# Worked example: density and volume per atom of elemental crystals

The density and volume per atom of 12 elemental crystals were calculated with RPBE+D4. The program was GPAW 26.7.0. The results are in the table.

| crystal | density (g/cm³) | volume per atom (Å³) |
|---|---|---|
| Sn (diamond) | 5.62 | 35.05 |
| Bi (bcc) | 11.64 | 29.81 |
| Mg (hcp) | 1.74 | 23.25 |
| Nb (bcc) | 8.60 | 17.94 |
| Au (fcc) | 18.81 | 17.39 |
| Ti (bcc) | 4.63 | 17.15 |
| W (bcc) | 19.39 | 15.74 |
| Al (fcc) | 2.87 | 15.64 |
| Mo (bcc) | 10.39 | 15.34 |
| Zn (hcp) | 7.63 | 14.23 |
| Si (P6/mmm) | 3.30 | 14.15 |
| V (bcc) | 6.32 | 13.38 |

Compare the density with the volume per atom. No clear pattern appears. The density follows from two numbers: the mean atomic mass and the volume per atom. Take mass (u) over volume (Å³) and multiply by 1.6605 to obtain g/cm³.